### Computed surface energy and mean nearest-neighbour distance for films that contain palladium

For 7 films that contain palladium I have computed the surface energy and mean nearest-neighbour distance with PBE, using Quantum ESPRESSO. The results are collected in the table below.

| crystal | crystal structure | film | surface energy (J/m²) | mean nearest-neighbour distance (Å) |
|---|---|---|---|---|
| BePdF6(11-20) | R-3 | 12.0 Å | 0.370 | 1.744 |
| Li2AlPd(110) | F-43m | 4.3 Å | 0.849 | 2.546 |
| HgPd2Pt(010) | C2/m | 7.3 Å | 1.193 | 2.725 |
| ZnPd3(0001) | P6_3/mmc | 6.8 Å | 1.246 | 2.732 |
| AuPd(110) | P4/nmm | 8.1 Å | 1.270 | 2.790 |
| NiPdSi(110) | half-Heusler | 3.9 Å | 1.332 | 2.350 |
| Ti2PdPtSi2(100) | Pmn2_1 | 3.8 Å | 1.988 | 2.506 |

I have looked for a pattern linking mean nearest-neighbour distance and surface energy in these data and found none that is clear. No crystal in the table exceeds AuPd(110) in mean nearest-neighbour distance (2.790 Å), and none falls below BePdF6(11-20) (1.744 Å). Li2AlPd(110) and Ti2PdPtSi2(100) have nearly the same mean nearest-neighbour distance, 2.546 Å and 2.506 Å, but clearly different surface energies: 0.849 J/m² and 1.988 J/m².